### Density, formation energy and volume per atom for a set of crystals that contain vanadium

With PBEsol in GPAW, the density, formation energy and volume per atom were calculated for 12 crystals that contain vanadium. The table collects the results.

| crystal | density (g/cm³) | formation energy (eV/atom) | volume per atom (Å³) |
|---|---|---|---|
| NbVN2 (P-3m1) | 7.46 | −1.17 | 9.6 |
| NbVCr2O8 (Pmmm) | 5.15 | −2.27 | 10.1 |
| ZrVC2 (P4/nmm) | 6.34 | −0.55 | 10.9 |
| Ti3V3Si2C4 (P3m1) | 5.03 | −0.74 | 11.0 |
| TaVAl2O8 (Cm) | 5.05 | −2.77 | 11.3 |
| VW2Si6 (Immm) | 8.24 | −0.47 | 13.2 |
| V2AlCu (P3m1) | 6.02 | 0.05 | 13.3 |
| VMnAsP (P3m1) | 6.50 | −0.53 | 13.5 |
| V3InCu3Pd (P4mm) | 8.60 | 0.02 | 13.6 |
| Zr2TaVSi4 (Pmmm) | 6.96 | −0.44 | 15.7 |
| ZrVGe4 (F222) | 7.47 | −0.41 | 16.0 |
| VCd2Ge (P4/mmm) | 8.27 | 0.20 | 17.5 |

The highest density in the table belongs to V3InCu3Pd, at 8.60 g/cm³, and the lowest to Ti3V3Si2C4, at 5.03 g/cm³. On the whole, formation energy follows density: where the density is higher, the formation energy tends to be higher.

Against this tendency, NbVN2 has a higher density than V2AlCu (7.46 g/cm³ against 6.02 g/cm³) but a lower formation energy (−1.17 eV/atom against 0.05 eV/atom). For Ti3V3Si2C4 the density is 5.03 g/cm³, for TaVAl2O8 it is 5.05 g/cm³, almost the same. The formation energy differs clearly, with −0.74 eV/atom for Ti3V3Si2C4 and −2.77 eV/atom for TaVAl2O8. Not all of the crystals here are known to be makeable, and calculations like these cannot show it. Some exist only on paper.